The distance to the site's neighbours and density of states near the Fermi level given here for 9 point defects in crystals that contain sodium are calculated values, obtained with PBE in GPAW.

| crystal | crystal structure | defect | mean distance to neighbours (Å) | DOS within 0.4 eV of the Fermi level (states/eV per atom) |
|---|---|---|---|---|
| NaAlGe | P4/nmm | Bi-doped, cell of 24 atoms | 2.903 | 0.2 |
| BaNaLi4Si2 | Pmm2 | 12.5% Ga | 2.649 | 0.2 |
| NaLiMn2S4 | Pmm2 | 12.5% As | 2.468 | 0.3 |
| NaSn2As2 | R-3m | Pb-doped, cell of 35 atoms | 2.975 | 0.3 |
| Na2Al2SiGe | P4mm | Zr-doped, cell of 24 atoms | 3.267 | 0.3 |
| NaBi | P4/mmm | 25% Ge | 3.442 | 0.3 |
| NaHg | Cmcm | 25% Cd | 3.443 | 0.4 |
| Na2Re2AsP | P4mm | Se-doped, +3% biaxial strain in the (001) plane, cell of 24 atoms | 2.549 | 0.5 |
| NaTi2O3 | P-3m1 | 16.7% F | 2.402 | 0.6 |

Among the crystals listed, NaHg with 25% Cd has the largest distance to the site's neighbours, at 3.443 Å, and NaTi2O3 with 16.7% F the smallest, at 2.402 Å. No clear relation between the density of states near the Fermi level and the distance to the site's neighbours is apparent in this table.